Using LDA as implemented in GPAW, we obtain the net spin moment per atom and work function of 10 films that contain manganese, shown in the table.

| crystal | crystal structure | film | net moment per atom (μB) | work function (eV) |
|---|---|---|---|---|
| MnRhP4(110) | P2/m | 9.7 Å | 0.1 | 5.256 |
| Mn3Ga(0001) | P6_3/mmc | 4.0 Å | 0.2 | 5.155 |
| Mn5Ga3Pt2(110) | – | 9 Å, Pt at the surface | 1.4 | 5.147 |
| MnCo2Si(110) | Heusler | 5.8 Å | 1.0 | 5.082 |
| MnCoSi(010) | Pnma | 7.1 Å | 1.1 | 5.022 |
| MnCrGa2(110) | Heusler | 6.2 Å | 1.2 | 4.944 |
| MnGaSn(100) | P4/nmm | 8.1 Å | 0.8 | 4.742 |
| MnZn2Ni(110) | P4/mmm | 3.7 Å | 0.8 | 4.699 |
| Mn5Al2Ga3(110) | – | 9 Å, Al at the surface | 1.1 | 4.641 |
| CaMn2AsP(11-20) | P3m1 | 7.5 Å | 0.8 | 3.970 |

The work function ranges from 3.970 eV for CaMn2AsP(11-20) to 5.256 eV for MnRhP4(110). The work function and the net spin moment per atom show no clear relation in this table. The net spin moment per atom separates Mn3Ga(0001) (0.2 μB) clearly from Mn5Ga3Pt2(110) (1.4 μB), even though their values of work function are nearly equal at 5.155 eV and 5.147 eV.